# Reading a table of crystals of space group Imma: density and volume per atom

The density and volume per atom of 18 crystals of space group Imma appear in the table that follows. They come from calculations with PET-MAD-S 1.6, carried out in UPET 0.3.1. The mean atomic mass listed here is fixed by the formula and is not part of the computed data.

| crystal | mean atomic mass (u) | density (g/cm³) | volume per atom (Å³) |
|---|---|---|---|
| Mg2TiO4 | 22.92 | 3.551 | 10.72 |
| Si2GeN4 | 26.40 | 5.003 | 8.76 |
| SrCaF4 | 33.95 | 3.795 | 14.85 |
| CoSbO4 | 40.78 | 5.638 | 12.01 |
| CaZn2 | 56.95 | 4.603 | 20.55 |
| TiWS4 | 59.99 | 5.370 | 18.55 |
| ZrAlCu | 60.58 | 6.259 | 16.07 |
| TiMo | 71.91 | 7.323 | 16.31 |
| ZrAlPd | 74.88 | 7.349 | 16.92 |
| TiMoSe4 | 76.62 | 6.008 | 21.18 |
| TiSnSe4 | 80.41 | 5.359 | 24.91 |
| SiSn2 | 88.50 | 4.949 | 29.70 |
| BaZn2 | 89.36 | 5.336 | 27.81 |
| NbMo | 94.43 | 9.262 | 16.93 |
| ZnInPt | 125.09 | 12.200 | 17.03 |
| TaVRe | 139.37 | 14.788 | 15.65 |
| TaRu | 141.01 | 14.738 | 15.89 |
| CdPbTe2 | 143.70 | 7.548 | 31.61 |

Crystals with a higher mean atomic mass tend, on the whole, to have a higher density as well. This does not hold for every pair. Although the mean atomic mass of SiSn2 (88.50 u) is higher than that of CoSbO4 (40.78 u), the density of SiSn2 is lower: 4.949 g/cm³ against 5.638 g/cm³. The atoms of SiSn2 take up more room than those of CoSbO4, at 29.70 Å³ against 12.01 Å³. Because density is the mean atomic mass divided by the volume per atom, that is the whole reason SiSn2 is the less dense, even though its atoms are heavier. TaRu and CdPbTe2 have almost the same mean atomic mass, 141.01 u and 143.70 u, but clearly different densities: 14.738 g/cm³ and 7.548 g/cm³. The highest density in the table belongs to TaVRe, at 14.788 g/cm³, and the lowest to Mg2TiO4, at 3.551 g/cm³.